**Maximum atomic spin moment, mean nearest-neighbour distance and electron affinity of films that contain chromium**

Here are 7 films that contain chromium with their maximum atomic spin moment, mean nearest-neighbour distance and electron affinity, all calculated with PBEsol in the unnamed code.

```
crystal        crystal structure    film  max. spin moment of an atom (μB)  mean nearest-neighbour distance (Å)  electron affinity (eV)
CsCrCl3(010)                C2/m   7.1 Å                             3.312                                2.562                   3.372
CsCrS2(11-20)               R-3m   7.3 Å                             2.788                                2.569                   2.591
NaCrS2(11-20)               R-3m   7.1 Å                             2.693                                2.412                   3.920
CrF3(10-10)                 R-3c   4.3 Å                             2.355                                1.853                   5.999
LuCrO3(100)                 Pnma  11.0 Å                             2.275                                1.972                   3.589
TaCrO4(100)               Pmn2_1   6.1 Å                             2.177                                1.820                   4.780
TiCrO4(100)               Pmn2_1   8.7 Å                             2.017                                1.784                   5.295
```

CsCrS2(11-20) has the smallest electron affinity, 2.591 eV, and CrF3(10-10) the largest, 5.999 eV. On the whole, the electron affinity falls as the mean nearest-neighbour distance rises: where the mean nearest-neighbour distance is larger, the electron affinity tends to be smaller. Compare NaCrS2(11-20) with LuCrO3(100). The mean nearest-neighbour distance is 2.412 Å for NaCrS2(11-20) and 1.972 Å for LuCrO3(100). The electron affinity is 3.920 eV and 3.589 eV. So NaCrS2(11-20) has the larger mean nearest-neighbour distance and yet the larger electron affinity.